For 6 crystals that contain sulfur, the table shows density of states near the Fermi level and maximum atomic spin moment. These are results of LDA calculations run in Quantum ESPRESSO 7.5. The mean atomic mass comes from the formula, not from the calculations.

```
crystal	structure	DOS within 0.2 eV of the Fermi level (states/eV per atom)	mean atomic mass (u)	max. spin moment of an atom (μB)
LiFeS2	P-3m1	0.866	31.73	0.856
CrS2	I-42d	0.709	38.71	1.486
VMnS4	Cmmm	0.791	39.02	1.270
CoS2	Pnnm	0.876	41.02	0.002
SrFeSO2	P4/mmm	0.337	41.50	2.568
MnS	rock salt	0.779	43.50	3.183
```

MnS has the largest maximum atomic spin moment in the table, at 3.183 μB, and CoS2 the smallest, at 0.002 μB. A higher density of states near the Fermi level tends to go with a smaller maximum atomic spin moment, though not in every case.

MnS and CrS2 are an exception. The density of states near the Fermi level of MnS, 0.779 states/eV per atom, exceeds that of CrS2, 0.709 states/eV per atom, yet the maximum atomic spin moment of MnS is larger: 3.183 μB against 1.486 μB. VMnS4 (0.791 states/eV per atom) and MnS (0.779 states/eV per atom) are close in density of states near the Fermi level, yet their maximum atomic spin moment values, 1.270 μB and 3.183 μB, differ clearly.